We have now completed PBE calculations in VASP for 11 films with (100) faces that contain silicon, and the table below gives the resulting density of states near the Fermi level, work function and surface energy for each of them.

| crystal | crystal structure | film | DOS within 0.2 eV of the Fermi level (states/eV per atom) | work function (eV) | surface energy (J/m²) |
|---|---|---|---|---|---|
| WMoSi4(100) | C2/m | 11.8 Å | 0.4 | 4.493 | 2.413 |
| TiTaSi4(100) | Amm2 | 7.1 Å | 0.5 | 4.662 | 1.751 |
| NiRu2Si6(100) | Immm | 7.7 Å | 0.4 | 4.859 | 1.253 |
| LaNiSi(100) | I4_1md | 6.3 Å | 0.9 | 3.460 | 1.311 |
| Re2SiGe(100) | P2_1 | 9.7 Å | 0.7 | 4.457 | 1.814 |
| LaNi2SiSn(100) | I4mm | 4.3 Å | 0.7 | 3.653 | 1.089 |
| TiMoSi2Ge2(100) | C2 | 4.2 Å | 0.5 | 4.543 | 1.232 |
| NiSi(100) | Pnma | 13.0 Å | 0.5 | 4.857 | 2.107 |
| ZrVSi(100) | P4/nmm | 9.2 Å | 0.9 | 3.885 | 2.469 |
| LuMnCoSi2(100) | I-4m2 | 5.8 Å | 0.8 | 4.167 | 2.050 |
| TiNbSi2(100) | Immm | 5.4 Å | 0.9 | 4.079 | 1.925 |

Among these crystals, ZrVSi(100) has the highest surface energy, at 2.469 J/m², while LaNi2SiSn(100) has the lowest, at 1.089 J/m². Knowing the density of states near the Fermi level of a crystal in this table tells us little about its surface energy. For the rest of the table the mean surface energy is 1.951 J/m², whereas for the 4 crystals that contain nickel it is 1.440 J/m².